## Crystals of space group R-3m and their calculated net spin moments per atom

The table below lists the net spin moments per atom of 14 crystals of space group R-3m, which we calculate with LDA in VASP. Before these calculations, the crystal structures are relaxed with PBEsol. Unlike the other values, the mean atomic mass follows from the formula and requires no calculation.

| crystal | net moment per atom (μB) | mean atomic mass (u) |
|---|---|---|
| Co3Au3Sn2 | 0.387 | 125.6 |
| Co3Cu3Sn2 | 0.337 | 75.6 |
| FeSe | 0.000 | 67.4 |
| TaCrN2 | 0.402 | 65.2 |
| Co6Cu | 1.307 | 59.6 |
| CoNi3 | 0.833 | 58.8 |
| ZrCoN2 | 0.159 | 44.5 |
| NbCrN2 | 0.439 | 43.2 |
| CoO | 0.000 | 37.5 |
| MnO | 0.000 | 35.5 |
| TiCrN2 | 0.486 | 32.0 |
| Li4Fe3CoS8 | 0.189 | 31.9 |
| MgCuO2 | 0.250 | 30.0 |
| MgCoO2 | 0.750 | 28.8 |

In this table, the mean atomic mass does not follow the net spin moment per atom in any clear way.